# Densities of states near the Fermi level for a set of crystals of space group R-3m

Calculations with PBE, performed in VASP, provide the densities of states near the Fermi level of the 10 crystals of space group R-3m gathered in the following table. The geometries were taken from an earlier relaxation with PBEsol. The mean atomic mass is not a result of the calculations but follows directly from the chemical formula.

| crystal | DOS within 0.2 eV of the Fermi level (states/eV per atom) | mean atomic mass (u) |
|---|---|---|
| W2Mo5 | 0.555 | 121.1 |
| Ga3Pb2S2 | 0.553 | 98.2 |
| Ti3Pb2S2 | 0.798 | 88.9 |
| LiAl2HgPd4 | 0.365 | 85.9 |
| AlIn | 0.445 | 70.9 |
| InCu3O2 | 0.079 | 56.2 |
| Li2Mg4CoAu | 0.529 | 45.9 |
| Al4CuRu | 0.372 | 45.4 |
| CoCuSi4 | 0.276 | 39.1 |
| Ti5C2N3 | 0.289 | 30.5 |

Among these crystals, Ti3Pb2S2 has the highest density of states near the Fermi level, at 0.798 states/eV per atom, while InCu3O2 has the lowest, at 0.079 states/eV per atom. Crystals with a higher mean atomic mass tend to have a higher density of states near the Fermi level as well. An example of an exception is provided by LiAl2HgPd4 and Li2Mg4CoAu. The mean atomic mass is higher for LiAl2HgPd4 (85.9 u) than for Li2Mg4CoAu (45.9 u), but the density of states near the Fermi level is lower for LiAl2HgPd4, at 0.365 states/eV per atom against 0.529 states/eV per atom. Another exception is found in InCu3O2 and Al4CuRu. Here InCu3O2 has the higher mean atomic mass, 56.2 u against 45.4 u for Al4CuRu, while its density of states near the Fermi level of 0.079 states/eV per atom is lower than that of Al4CuRu, which is 0.372 states/eV per atom. The 3 crystals that contain copper have a mean density of states near the Fermi level of 0.242 states/eV per atom, compared with 0.505 states/eV per atom for the rest.